**Volume per atom and lattice parameter b of crystals of space group Cm that contain tungsten**

For 9 crystals of space group Cm that contain tungsten we have calculated the volume per atom and lattice parameter b with EAM, and the runs were done in LAMMPS. The results are tabulated below. The mean atomic mass is not a calculated result. It follows directly from the formula.

```
crystal  mean atomic mass (u)  volume per atom (Å³)   b (Å)
TaAgW3                    168                16.950  4.6162
TiTa2W2                   155                17.032  4.5943
Ta2W2Mo                   165                16.576  4.5515
Ta2WMo2                   148                16.534  4.5432
TaWMo3                    131                16.093  4.5020
TaW3Mo2                   154                16.151  4.5005
TaW3Mo3                   146                16.078  4.4993
NiPt3W                    166                14.616  3.9337
TaW2Mo2                   148                16.187  3.1831
```

Where the lattice parameter b is larger, the volume per atom is mostly larger as well, though not in every case. It does not hold for TaWMo3 against TaW2Mo2: lattice parameter b 4.5020 Å against 3.1831 Å, but volume per atom 16.093 Å³ against 16.187 Å³, so the volume per atom of TaWMo3 is smaller. Of the crystals listed, TaAgW3 has the largest lattice parameter b, at 4.6162 Å, whilst TaW2Mo2 has the smallest, at 3.1831 Å.